**Worked example: Fermi velocity and density of states near the Fermi level for crystals of the NiAs type**

Below are 16 crystals of the NiAs type. Their Fermi velocity and density of states near the Fermi level were computed at the PBE level with VASP 6.6.1.

| crystal | mean Fermi velocity (×10⁵ m/s) | DOS within 0.2 eV of the Fermi level (states/eV per atom) |
|---|---|---|
| TiTe | 2.0 | 0.735 |
| LaY | 2.7 | 1.489 |
| CrN | 3.4 | 0.754 |
| MnAs | 3.5 | 0.677 |
| FePd | 3.5 | 0.838 |
| MnS | 3.6 | 0.755 |
| MoC | 3.7 | 0.388 |
| LuTe | 3.9 | 0.830 |
| NaS | 4.1 | 0.764 |
| NbC | 4.1 | 0.474 |
| PdTe | 5.8 | 0.496 |
| WP | 6.8 | 0.385 |
| InBi | 7.7 | 0.643 |
| CdSb | 9.5 | 0.503 |
| MgAu | 10.2 | 0.294 |
| BAs | 11.1 | 0.318 |

The highest density of states near the Fermi level in the table belongs to LaY, at 1.489 states/eV per atom. The lowest belongs to MgAu, at 0.294 states/eV per atom. Next we compare the density of states near the Fermi level with the Fermi velocity. Crystals with a higher density of states near the Fermi level mostly have a lower Fermi velocity. An example against the trend is LuTe compared with TiTe. With 0.830 states/eV per atom against 0.735 states/eV per atom, LuTe has the higher density of states near the Fermi level. Its Fermi velocity, however, is higher: 3.9 ×10⁵ m/s against 2.0 ×10⁵ m/s.